# Computed work function and density of states near the Fermi level of films that contain tantalum

The table lists work function and density of states near the Fermi level for 6 films that contain tantalum. All values were calculated with optB88-vdW in SIESTA 5.4.2. Before these calculations, the structures had been relaxed with r2SCAN.

| crystal | crystal structure | film | work function (eV) | DOS within 0.2 eV of the Fermi level (states/eV per atom) |
|---|---|---|---|---|
| Ta2NbC3(10-10) | P-3m1 | 8.2 Å | 4.1 | 0.35 |
| TaAlCu2(110) | P4/mmm | 10.1 Å | 4.3 | 0.61 |
| TiTaC(11-20) | P3m1 | 7.6 Å | 3.1 | 0.76 |
| TaMoN(101) | P4/nmm | 5.7 Å | 4.3 | 0.76 |
| Ta3WMo2(110) | P4/mmm | 9.0 Å | 4.4 | 0.86 |
| Ta8Co(110) | I4/mmm | 13.5 Å | 4.5 | 0.94 |

For the work function, TiTaC(11-20) marks the low end of the table and Ta8Co(110) the high end. As a tendency, a larger work function goes with a higher density of states near the Fermi level. TaAlCu2(110) and TiTaC(11-20) go against the tendency. The work function is larger for TaAlCu2(110), at 4.3 eV against 3.1 eV. Its density of states near the Fermi level is still lower, at 0.61 states/eV per atom against 0.76 states/eV per atom.